### Computed band gap, effective hole mass and effective electron mass of crystals of space group Cm

The table lists the band gap, effective hole mass and effective electron mass of 10 crystals of space group Cm, calculated with GLLB-SC in GPAW. Before these calculations, the structures had been relaxed with PBE+D3(BJ). Mean atomic mass: taken from the formula, not from the calculations.

| crystal | band gap (eV) | hole mass (mₑ) | electron mass (mₑ) | mean atomic mass (u) |
|---|---|---|---|---|
| MgPbBr2Cl2 | 5.01 | 1.1 | 1.2 | 77.0 |
| W4TeS7 | 1.39 | 0.8 | 0.6 | 90.6 |
| W3Se2S4 | 1.36 | 0.7 | 0.5 | 93.1 |
| Ga2TeSe | 1.29 | 0.3 | 0.2 | 86.5 |
| As4P3Br3 | 0.86 | 0.8 | 0.3 | 63.2 |
| GaInTeSe | 0.76 | 0.2 | 0.1 | 97.8 |
| Bi2Sb2Te4SeS | 0.69 | 0.1 | 0.2 | 128.3 |
| Bi3SbTe4Se2 | 0.67 | 0.1 | 0.1 | 141.7 |
| PtSn2Se4S2 | 0.53 | 0.4 | 0.4 | 90.3 |
| Sb4Te4SeS | 0.48 | 0.1 | 0.3 | 110.8 |

Of the crystals, 7 contain selenium. Their mean effective hole mass is 0.3 mₑ, against 0.9 mₑ for the others. Mean atomic mass and effective hole mass mostly run opposite: a higher mean atomic mass usually means a smaller effective hole mass. Counterexample: W4TeS7 and Ga2TeSe. Mean atomic mass: 90.6 u and 86.5 u. Effective hole mass: 0.8 mₑ and 0.3 mₑ. So W4TeS7 has the higher mean atomic mass and yet the larger effective hole mass.